The table lists 13 point defects in crystals that contain iron. For each, it gives the maximum shift of a host atom and maximum gap near the Fermi level. All values were calculated with r2SCAN in VASP.

| crystal | crystal structure | defect | max. shift of a host atom (Å) | max. gap near the Fermi level (eV) |
|---|---|---|---|---|
| BiFeO3 | R3c | Fe vacancy, cell of 29 atoms | 0.261 | 0.2 |
| NbFeO4 | P2/c | Fe vacancy, cell of 23 atoms | 0.254 | 0.3 |
| Fe2Se3O9 | P6_3/m | Fe vacancy, cell of 27 atoms | 0.312 | 0.4 |
| TaFeSb | half-Heusler | Sb-on-Fe antisite, cell of 24 atoms | 0.242 | 0.5 |
| CrFeO3 | R-3 | Cr vacancy, cell of 39 atoms | 0.211 | 0.5 |
| FeS2 | Pa-3 | Fe-on-S antisite, cell of 24 atoms | 0.032 | 0.7 |
| Fe3PO7 | R3m | P-on-Fe antisite, cell of 33 atoms | 0.793 | 0.8 |
| NbFeSb | half-Heusler | Sb-on-Nb antisite, cell of 24 atoms | 0.045 | 0.8 |
| SrHfFe2O6 | R3 | Sr vacancy, cell of 39 atoms | 0.279 | 0.9 |
| Mg2FeH6 | Fm-3m | H vacancy, cell of 35 atoms | 0.107 | 1.1 |
| Sr2FeH6 | Fm-3m | H vacancy, cell of 35 atoms | 0.057 | 1.3 |
| FeF3 | R-3c | Kr interstitial, cell of 33 atoms | 0.593 | 1.3 |
| KFeCl4 | P2_1/c | Cl vacancy (site 2 of 4), cell of 23 atoms | 1.464 | 1.6 |

The top value of the maximum gap near the Fermi level belongs to the Cl vacancy in KFeCl4: 1.6 eV. The bottom value belongs to the Fe vacancy in BiFeO3: 0.2 eV. Sort the crystals by maximum shift of a host atom. The maximum gap near the Fermi level then shows no clear order. Consider the crystals that contain oxygen. There are 6 of them. On average their maximum gap near the Fermi level is 0.5 eV, against 1.0 eV for the others.